Change in volume per atom and density of states near the Fermi level across point defects in crystals that contain ruthenium

The table below collects the change in volume per atom and density of states near the Fermi level for 16 point defects in crystals that contain ruthenium, computed with PBEsol in the unnamed code.

```
crystal      crystal structure                                             defect  change in volume (%)  DOS within 0.4 eV of the Fermi level (states/eV per atom)
Sr2RuO4                 I4/mmm                                             25% Cl                  35.7                                                       0.60
RuO3                    P6_322                         Cl-doped, cell of 24 atoms                   3.9                                                       0.49
IrRuSi2                 P4/mmm                         In-doped, cell of 32 atoms                   2.4                                                       0.66
BaRuO3                P6_3/mmc                         Zr-doped, cell of 40 atoms                   2.2                                                       0.56
RuSi                 CsCl type                         Ag-doped, cell of 32 atoms                   1.5                                                       0.28
Ga4Ru3                    C2/m  6.67% Ag, −0.5% biaxial strain in the (100) plane                   1.4                                                       0.69
Al6Ni3PtRu2             P4/mmm                                           8.33% Ge                   0.5                                                       0.44
Al5Cu3Ru2                 C2/m                                             20% Ge                   0.5                                                       0.29
Pt3Ru2                    R-3m                         Ag-doped, cell of 35 atoms                   0.2                                                       1.03
Ni3Pt2Ru                  C2/m                                           5.56% Cu                   0.1                                                       1.50
MnRu2Sb                Heusler                         Cr-doped, cell of 32 atoms                   0.1                                                       0.54
NbAlRu2                Heusler                         Ga-doped, cell of 32 atoms                   0.0                                                       0.12
Ru                         hcp                                            4.17% V                  -0.1                                                       0.82
BaRu2As2                I4/mmm                                           3.85% Si                  -0.3                                                       0.40
V15Ru                    Pm-3m                         Cr-doped, cell of 32 atoms                  -0.5                                                       1.39
TiRu                 CsCl type                                             25% Mn                  -2.4                                                       0.46
```

Of all the crystals here, Ni3Pt2Ru with 5.56% Cu gives the highest density of states near the Fermi level, 1.50 states/eV per atom, and Ga-doped NbAlRu2 the lowest density of states near the Fermi level, 0.12 states/eV per atom. As for density of states near the Fermi level and change in volume per atom, I can't see a clear link between them in these numbers. The 3 crystals that contain aluminium have a mean density of states near the Fermi level of 0.28 states/eV per atom, and the rest a mean of 0.72 states/eV per atom.